## Table of density of states near the Fermi level, net spin moment per atom and degree of spin polarisation near the Fermi level for crystals of two elements

This report covers 13 crystals of two elements. Their density of states near the Fermi level, net spin moment per atom and degree of spin polarisation near the Fermi level were obtained from RPBE calculations carried out with GPAW 26.7.0. Before these calculations, the structures had already been relaxed with PBE. Unlike the other columns, the mean atomic mass needs no calculation. It follows from the formula.

| crystal | DOS within 0.2 eV of the Fermi level (states/eV per atom) | net moment per atom (μB) | mean atomic mass (u) | degree of spin polarisation (%) |
|---|---|---|---|---|
| Mg7V (Fm-3m) | 0.74 | 0.35 | 27.6 | 12 |
| FeB (Pnma) | 0.78 | 0.59 | 33.3 | 70 |
| V3Ga (Pm-3n) | 1.84 | 0.14 | 55.6 | 3 |
| Fe3Ni (Cu3Au type) | 1.17 | 2.10 | 56.6 | 64 |
| Co5Cu (P-3m1) | 1.03 | 1.37 | 59.7 | 69 |
| Co3Cu (P-6m2) | 1.02 | 1.21 | 60.1 | 68 |
| Co2Cu (C2/m) | 0.84 | 1.08 | 60.5 | 61 |
| FeGe (C2/m) | 0.64 | 0.74 | 64.2 | 24 |
| Co3Pd (P-6m2) | 1.01 | 1.39 | 70.8 | 70 |
| NiRu (P3m1) | 1.52 | 0.10 | 79.9 | 11 |
| CuRh (CsCl type) | 1.27 | 0.49 | 83.2 | 36 |
| CoRu2 (CdI2 type) | 1.47 | 0.45 | 87.0 | 6 |
| MnSb4 (C2/m) | 0.52 | 0.53 | 108.4 | 21 |

There is a tendency in the table: a higher degree of spin polarisation near the Fermi level mostly comes with a larger net spin moment per atom. Compare FeB with Fe3Ni. Although FeB has a higher degree of spin polarisation near the Fermi level (70 % versus 64 %), its net spin moment per atom is smaller (0.59 μB versus 2.10 μB). The largest net spin moment per atom belongs to Fe3Ni (2.10 μB), the smallest net spin moment per atom to NiRu (0.10 μB).